Calculations with PBE in Quantum ESPRESSO 7.5 gave minimum direct gap and formation energy for 17 crystals of space group P6_3mc. The results are listed below. The mean atomic mass follows directly from the formula. It was not calculated.

| crystal | minimum direct gap (eV) | mean atomic mass (u) | formation energy (eV/atom) |
|---|---|---|---|
| Mg2Hf3O8 | 4.58 | 54.8 | −3.1447 |
| Mg2Zr3O8 | 4.15 | 34.6 | −3.0816 |
| Mg2Ti3O8 | 2.83 | 24.6 | −2.9356 |
| AlPO4 | 5.34 | 20.3 | −2.6165 |
| Ba3GaPO7 | 3.33 | 52.1 | −2.5581 |
| Sr3GaPO7 | 3.06 | 39.6 | −2.5454 |
| CaHClO | 5.28 | 23.1 | −2.1494 |
| SiSn6O8 | 1.89 | 57.9 | −1.5645 |
| GaPb3PO7 | 2.58 | 69.5 | −1.5571 |
| SiGe6O8 | 2.80 | 39.5 | −1.4610 |
| AlBiO4 | 0.59 | 50.0 | −1.3436 |
| CdHClO | 2.45 | 41.2 | −1.1021 |
| MgCdSe2 | 1.24 | 73.7 | −0.9298 |
| ZnS | 2.04 | 48.7 | −0.8140 |
| AlNO4 | 4.30 | 17.5 | −0.7388 |
| ZnCd2Te3 | 0.59 | 112.2 | −0.4314 |
| SiPbC2 | 0.64 | 64.8 | 0.8511 |

- In the series Mg2Ti3O8 2.83 eV, Mg2Zr3O8 4.15 eV, Mg2Hf3O8 4.58 eV, one element changes down its group. The minimum direct gap rises at every step.
- Where the mean atomic mass is higher, the minimum direct gap is mostly smaller.
- Mg2Hf3O8 does not follow this. Its mean atomic mass is higher than that of SiGe6O8, 54.8 u against 39.5 u. Yet its minimum direct gap is larger: 4.58 eV against 2.80 eV.
- The crystals that contain oxygen number 13. Their minimum direct gap is 3.32 eV on average, against 1.13 eV for the others.

Whether all these crystals can be made is not shown by this kind of calculation. Some are known only on paper.